Formation energy, shear modulus, volume per atom and bulk modulus of crystals that contain tin

The table lists the formation energy, shear modulus, volume per atom and bulk modulus of 9 crystals that contain tin, all calculated with MACE-MPA-0 in MACE 0.3.16.

| crystal | structure | formation energy (eV/atom) | shear modulus (GPa) | volume per atom (Å³) | bulk modulus (GPa) |
|---|---|---|---|---|---|
| SiGeSn2O8 | Pm | -1.961 | 109 | 10.7 | 202 |
| Zn2SnO4 | spinel | -1.562 | 49 | 12.0 | 153 |
| Ca2SnPbO6 | C2/m | -2.121 | 58 | 13.8 | 136 |
| SrZr2SnO6 | Pmm2 | -2.969 | 50 | 15.0 | 119 |
| Cu4SnAs | P4mm | 0.027 | 23 | 15.4 | 97 |
| LiAlPtSn | F-43m | -0.518 | 9 | 16.6 | 87 |
| CoNiSn2 | P-3m1 | -0.105 | 40 | 17.4 | 113 |
| PdSnSe | P2_13 | -0.485 | 25 | 21.9 | 70 |
| In4Au4Sn3Sb | Pm | -0.179 | 13 | 25.7 | 61 |

The shear modulus and the formation energy broadly run against each other: crystals whose shear modulus is higher mostly have a lower formation energy. An exception is CoNiSn2: its shear modulus is higher than that of LiAlPtSn (40 GPa against 9 GPa), yet its formation energy is higher (-0.105 eV/atom against -0.518 eV/atom). No crystal in the table exceeds Cu4SnAs in formation energy (0.027 eV/atom), and none falls below SrZr2SnO6 (-2.969 eV/atom). The 4 crystals that contain oxygen have a mean formation energy of -2.153 eV/atom, the remainder one of -0.252 eV/atom.